Outward shift of the neighbours and defect formation energy, carbon vacancies

Calculated outward shift of the neighbours and defect formation energy for 8 carbon vacancies. Method SevenNet-l3i5+D3(BJ), program SevenNet.

| crystal | crystal structure | defect | mean outward shift of neighbours (Å) | defect formation energy (eV) |
|---|---|---|---|---|
| SrC2 | I4/mmm | C vacancy, cell of 23 atoms | -0.60 | 2.98 |
| HfSiC2 | Cmc2_1 | C vacancy (next to 3 Hf and 1 Si), +1.5% biaxial strain in the (10-10) plane, cell of 31 atoms | -0.15 | 0.31 |
| Si3SnC4 | P3m1 | C vacancy (site 2 of 4), cell of 31 atoms | -0.09 | -0.79 |
| SiC | I-4m2 | C vacancy, +1% biaxial strain in the (001) plane, cell of 31 atoms | -0.06 | 2.15 |
| Si5SnC6 | P31m | C vacancy (site 2 of 3), cell of 35 atoms | -0.03 | 3.39 |
| Si4SnC5 | Cm | C vacancy (site 3 of 5), cell of 29 atoms | -0.01 | 3.13 |
| ZrSnC2 | P3m1 | C vacancy (site 4 of 8), cell of 47 atoms | 0.01 | 1.38 |
| Ti2Si3C5 | R3m | C vacancy (site 4 of 5), cell of 39 atoms | 0.09 | 0.72 |

The C vacancy in Ti2Si3C5 has the largest outward shift of the neighbours in the table, 0.09 Å. The C vacancy in SrC2 has the smallest, -0.60 Å. In this set, defect formation energy does not follow outward shift of the neighbours in any clear way. The defects considered carry no charge, and their energies assume atoms exchanged with the pure elements.